Electron affinity, ionisation energy and band gap across sheets that contain selenium

Below are the electron affinity, ionisation energy and band gap of 12 sheets that contain selenium. None of these numbers are measured. They come from r2SCAN calculations done in GPAW 26.7.0.

```
crystal       electron affinity (eV)  ionisation energy (eV)  band gap (eV)
W2MoTe4Se2                      3.80                    5.02          1.224
In2Sb4Te3Se6                    5.13                    5.57          0.437
Sc2Te2Se                        4.93                    5.69          0.761
Al6TeSe5                        3.13                    5.48          2.352
Pb4SeS3                         2.63                    4.59          1.960
In4Te2SeS                       4.15                    5.92          1.770
Zr4SeS7                         5.26                    6.65          1.399
Al3TeSeS                        3.75                    5.90          2.148
WMo2Se6                         3.97                    5.50          1.533
ZrHfTeSe2S                      4.93                    5.34          0.412
ZrSn2Se5S                       5.60                    6.33          0.736
ZrHf3Se6S2                      5.08                    6.08          0.996
```

Crystals with a higher ionisation energy tend to have a larger electron affinity as well, though this is a tendency rather than a strict rule. Al3TeSeS goes against this. Its ionisation energy is higher than that of ZrHfTeSe2S (5.90 eV against 5.34 eV), yet its electron affinity is smaller (3.75 eV against 4.93 eV).